The mean nearest-neighbour distance and formation energy shown in the table for 11 crystals of space group P4_2/mnm that contain oxygen are not measured but computed, using SevenNet-l3i5 as implemented in SevenNet.

```
crystal  mean nearest-neighbour distance (Å)  formation energy (eV/atom)
HgBi2O6                               2.1890                       −0.63
CuBi2O6                               2.0743                       −0.70
Na3AgO3                               2.1512                       −0.99
CdO                                   2.2013                       −0.99
Na3AuO3                               2.1504                       −1.08
MgSb2O6                               2.0175                       −1.76
Ta2CuO6                               2.0060                       −2.28
NbO2                                  2.0277                       −2.40
BeO                                   1.6268                       −2.74
TiO2                                  1.9624                       −3.02
ZrO2                                  2.1309                       −3.29
```

The mean nearest-neighbour distance ranges from 1.6268 Å for BeO up to 2.2013 Å for CdO, so these two crystals mark the smallest and the largest mean nearest-neighbour distance in the table. On the whole, the formation energy and the mean nearest-neighbour distance rise together: where the formation energy is higher, the mean nearest-neighbour distance is mostly larger too, with some exceptions. Ta2CuO6 and ZrO2 run against this tendency. Ta2CuO6 has the higher formation energy (−2.28 eV/atom against −3.29 eV/atom), while its mean nearest-neighbour distance of 2.0060 Å is smaller than the 2.1309 Å of ZrO2.